Poisson's ratio, volume per atom and shear modulus of crystals that contain tellurium

Below are 9 crystals that contain tellurium. For each, Poisson's ratio, volume per atom and shear modulus were computed with WC in SIESTA 5.4.2.

<table>
<tr><th>crystal</th><th>structure</th><th>Poisson's ratio</th><th>volume per atom (Å³)</th><th>shear modulus (GPa)</th></tr>
<tr><td>MgNi2Te3</td><td>P6_322</td><td>0.3529</td><td>20.6</td><td>27.18</td></tr>
<tr><td>Zn4TeSe2S</td><td>Pmm2</td><td>0.3243</td><td>23.4</td><td>24.81</td></tr>
<tr><td>Ga3CuP2Te2</td><td>P-4m2</td><td>0.3024</td><td>23.8</td><td>30.69</td></tr>
<tr><td>MgTe</td><td>NiAs type</td><td>0.2924</td><td>26.5</td><td>23.95</td></tr>
<tr><td>Hg4Te3S</td><td>P-43m</td><td>0.3685</td><td>31.4</td><td>16.24</td></tr>
<tr><td>CdPb2Te3</td><td>P-3m1</td><td>0.3182</td><td>31.5</td><td>19.86</td></tr>
<tr><td>GaInAg2Te4</td><td>I-4</td><td>0.3564</td><td>32.1</td><td>15.11</td></tr>
<tr><td>GaInHgTe4</td><td>I-4</td><td>0.2733</td><td>32.8</td><td>16.42</td></tr>
<tr><td>SrTe2</td><td>I4/mcm</td><td>0.2782</td><td>33.8</td><td>20.02</td></tr>
</table>

Ga3CuP2Te2 has the highest shear modulus in the table, 30.69 GPa. GaInAg2Te4 has the lowest shear modulus, 15.11 GPa. Crystals with a larger volume per atom tend to have a lower shear modulus. Exceptions exist. Take SrTe2: its volume per atom, 33.8 Å³, is larger than that of Hg4Te3S, 31.4 Å³. Yet its shear modulus, 20.02 GPa, is higher than that of Hg4Te3S, 16.24 GPa.